# Crystals that contain cadmium, density, minimum direct gap and volume per atom

This table lists the density, minimum direct gap and volume per atom of 11 crystals that contain cadmium, which I calculated with PBEsol in CP2K 2026.2. The mean atomic mass is not a result of the calculations. It follows directly from each formula.

| crystal | structure | density (g/cm³) | minimum direct gap (eV) | volume per atom (Å³) | mean atomic mass (u) |
|---|---|---|---|---|---|
| CdPbTe2 | P3m1 | 5.89 | 1.243 | 40.5 | 143.70 |
| Cd2TeSe | Pmn2_1 | 5.65 | 0.219 | 31.7 | 107.85 |
| TiCdCu2Te4 | I-42m | 5.76 | 0.366 | 28.7 | 99.72 |
| Cd2SeS | P3m1 | 5.20 | 0.583 | 26.8 | 83.96 |
| BaCdSO | Cmcm | 5.68 | 1.449 | 21.8 | 74.45 |
| ZnCdSeS | R3m | 5.03 | 0.419 | 23.8 | 72.21 |
| Al2CdSe4 | I-4 | 4.45 | 1.955 | 25.7 | 68.89 |
| CdGeP2 | I-42d | 4.53 | 0.660 | 22.7 | 61.75 |
| V2Cd2O7 | C2/m | 4.68 | 2.594 | 14.1 | 39.88 |
| ZnCdSi2O6 | R3 | 5.51 | 2.965 | 9.9 | 33.00 |
| CdP2O6 | P-31m | 5.08 | 4.452 | 9.8 | 30.04 |

Crystals with a larger volume per atom mostly have a higher mean atomic mass as well. Against this tendency, the mean atomic mass of Al2CdSe4 (68.89 u) is lower than that of BaCdSO (74.45 u), although Al2CdSe4 has a larger volume per atom (25.7 Å³ against 21.8 Å³). I find the largest volume per atom for CdPbTe2 (40.5 Å³) and the smallest volume per atom for CdP2O6 (9.8 Å³).